Calculations with PBEsol in the unnamed code were carried out for 15 crystals that contain gold. The resulting formation energy, minimum optical phonon frequency and Drude plasma energy are summarized in the table.

```
crystal,structure,formation energy (eV/atom),min. optical phonon at Γ (cm⁻¹),Drude plasma energy (eV)
Ag2AuSb,P3m1,0.1303,23.8,8.198
In2Au2Sn,P-3m1,-0.1550,40.1,7.712
In4AgAu,P4/mmm,-0.1414,54.0,7.460
In2Au2Pd,P-3m1,-0.2228,48.3,7.402
In3Au2,P-3m1,-0.1747,44.7,7.387
Al2CuAu,P3m1,-0.0901,72.7,6.811
InCuAu2,P-6m2,0.0343,45.2,6.622
AlCuAu2,I-4m2,-0.2828,82.9,6.491
In2AgAu2,P-3m1,-0.1736,47.7,6.237
MgAuSn,P6_3mc,-0.3633,43.7,6.015
Al3AuRu2,P4/mmm,-0.6399,77.5,5.181
La2CuAu,P4/mmm,-0.4013,63.5,5.081
LaAu2B2,I4/mmm,-0.1193,44.4,4.671
LaGaAu,P6_3/mmc,-0.7801,56.9,4.347
Hf2Au,I4/mmm,-0.4499,84.6,3.747
```

Values of the Drude plasma energy range from 3.747 eV for Hf2Au to 8.198 eV for Ag2AuSb. In most cases, the formation energy is higher where the Drude plasma energy is higher. One deviation is seen for In2Au2Pd compared with LaAu2B2: the Drude plasma energy is higher for In2Au2Pd (7.402 eV) than for LaAu2B2 (4.671 eV), whereas the formation energy of In2Au2Pd (−0.2228 eV/atom) is lower than that of LaAu2B2 (−0.1193 eV/atom). A mean Drude plasma energy of 4.700 eV is obtained for the 3 crystals that contain lanthanum, and one of 6.605 eV for the rest.